## Change in volume per atom, substitution energy and distance to the site's neighbours for a set of point defects in crystals that contain lithium

The table below gives the calculated change in volume per atom, substitution energy and distance to the site's neighbours of 17 point defects in crystals that contain lithium, obtained with MACE-MPA-0 in MACE 0.3.16.

```
crystal	crystal structure	defect	change in volume (%)	substitution energy (eV)	mean distance to neighbours (Å)
LiMg2	P-3m1	Pb-doped, cell of 24 atoms	1.22	-0.18	3.212
BaLiP	P-62m	C-doped, cell of 27 atoms	-0.47	4.22	3.101
Li7Sn2	Cmmm	Cd-doped, cell of 36 atoms	1.27	1.19	3.081
LiGaTe2	R3m	Sn-doped, cell of 28 atoms	2.49	0.43	2.988
Li3TlTe3	Pm-3m	Sn-doped, cell of 56 atoms	-0.45	-0.60	2.960
Li	hcp	Ag-doped, cell of 72 atoms	-0.93	-0.63	2.938
Li3Ga2Ag3	P-6m2	Cd-doped, cell of 24 atoms	1.34	0.04	2.901
Li8AlGa3Rh4	P-43m	Cd-doped, cell of 32 atoms	2.03	1.01	2.727
LiScS2	R-3m	P-doped, cell of 28 atoms	0.62	2.33	2.589
LiCl	R-3m	Zn-doped, +1% biaxial strain in the (111) plane, cell of 32 atoms	-1.81	2.58	2.516
LiGaSe2	P-4m2	Co-doped, cell of 32 atoms	-1.10	2.47	2.418
Li2ZnSnSe4	I-4	Fe-doped, cell of 32 atoms	-0.57	1.39	2.415
Li16Nb2N8O	R-3	S-doped, cell of 27 atoms	6.48	-0.04	2.378
Li5NCl2	R-3m	O-doped, cell of 32 atoms	-1.23	-3.59	2.105
Li2Al3AgO6	C2/m	Zn-doped, cell of 36 atoms	2.79	4.14	2.101
LiB2C4	Cmmm	Al-doped, cell of 28 atoms	-0.70	2.02	2.034
Li2TiSiO5	P4/nmm	Zr-doped, cell of 36 atoms	1.93	-0.26	1.936
```

S-doped Li16Nb2N8O has the largest change in volume per atom in the table (6.48 %), and Zn-doped LiCl the smallest change in volume per atom (-1.81 %). In this table there is no clear relation between change in volume per atom and substitution energy. Of the crystals listed, 3 contain oxygen. Their mean change in volume per atom is 3.73 %, compared with 0.12 % for the rest. The energies are for neutral defects, taking the pure elements as the source and sink of atoms.